# Results for crystals of space group Pm: mean nearest-neighbour distances

The table lists the mean nearest-neighbour distances of 12 crystals of space group Pm, which we calculate with PBEsol in VASP. We compute the mean atomic mass from the formula rather than from the simulations.

<table>
<tr><th>crystal</th><th>mean atomic mass (u)</th><th>mean nearest-neighbour distance (Å)</th></tr>
<tr><td>Ga3In3Sb2As4</td><td>91.40</td><td>2.54</td></tr>
<tr><td>PtSnTeSeS2</td><td>97.41</td><td>2.50</td></tr>
<tr><td>V3PtSi4</td><td>57.53</td><td>2.43</td></tr>
<tr><td>ReMoSbS2</td><td>93.61</td><td>2.42</td></tr>
<tr><td>NiPd2PtSiGe3</td><td>89.07</td><td>2.41</td></tr>
<tr><td>Ti2PtIrSi4</td><td>74.42</td><td>2.40</td></tr>
<tr><td>Al2GaInP4</td><td>45.30</td><td>2.38</td></tr>
<tr><td>NiPtIr2Si4</td><td>93.82</td><td>2.37</td></tr>
<tr><td>TiRuWN3</td><td>62.47</td><td>2.05</td></tr>
<tr><td>MgZnCd2O4</td><td>47.31</td><td>2.02</td></tr>
<tr><td>Zn6WMoN8</td><td>49.01</td><td>1.92</td></tr>
<tr><td>Nb3Al3N8</td><td>33.69</td><td>1.90</td></tr>
</table>

- The table shows a tendency for the mean atomic mass to increase with the mean nearest-neighbour distance.
- V3PtSi4 departs from this tendency. Its mean nearest-neighbour distance is larger than that of NiPtIr2Si4 (2.43 Å against 2.37 Å), but its mean atomic mass is lower (57.53 u against 93.82 u).
- V3PtSi4 and ReMoSbS2 have nearly the same mean nearest-neighbour distance (2.43 Å and 2.42 Å), but clearly different values of the mean atomic mass (57.53 u and 93.61 u).
- The mean nearest-neighbour distance is largest for Ga3In3Sb2As4, at 2.54 Å, and smallest for Nb3Al3N8, at 1.90 Å.